# Distance to the site's neighbours and change in volume per atom results for point defects in crystals that contain silicon

This record gives calculated distance to the site's neighbours and change in volume per atom for 18 point defects in crystals that contain silicon. The calculations were run in the unnamed code with PBEsol.

| crystal | crystal structure | defect | mean distance to neighbours (Å) | change in volume (%) |
|---|---|---|---|---|
| Si4Sn | R3m | Co-doped, cell of 40 atoms | 2.20 | −1.5 |
| Pd2Si | P-62m | Ni-doped, cell of 27 atoms | 2.32 | −1.2 |
| ThSiO4 | I4_1/amd | Y-doped, cell of 48 atoms | 2.37 | −0.9 |
| Si | Cmcm | 1.67% Be | 2.24 | −0.9 |
| Ni3PtSi4 | Pm | Co-doped, cell of 32 atoms | 2.46 | −0.3 |
| Si3C | Imm2 | P-doped, cell of 32 atoms | 1.93 | −0.2 |
| WSiGe | I4mm | Ga-doped, cell of 27 atoms | 2.67 | 0.0 |
| Ni3IrSi4 | Pm | 25% Al | 2.49 | 0.1 |
| CoNi3Si4 | Pm | Cu-doped, cell of 32 atoms | 2.48 | 0.5 |
| HfTiW2Si4 | Pm | As-doped, cell of 32 atoms | 2.65 | 0.6 |
| Fe2Si | I4/mmm | Ga-doped, cell of 27 atoms | 2.41 | 0.8 |
| Y5Si3 | P6_3/mcm | Al-doped, cell of 32 atoms | 3.20 | 0.9 |
| FeSi | CsCl type | As-doped, cell of 32 atoms | 2.39 | 1.5 |
| ZnSiN2 | R3m | O-doped, cell of 28 atoms | 2.02 | 1.7 |
| SiGeSn2O8 | P2 | In-doped, cell of 48 atoms | 2.09 | 2.4 |
| Hf2SiC | Pmn2_1 | Sb-doped, cell of 32 atoms | 2.92 | 2.7 |
| Cu2SiS3 | Cc | Bi-doped, cell of 36 atoms | 2.64 | 3.5 |
| Si3N4 | P31c | In-doped, cell of 28 atoms | 2.04 | 4.8 |

Sorting the entries by change in volume per atom did not bring any order into the distance to the site's neighbours.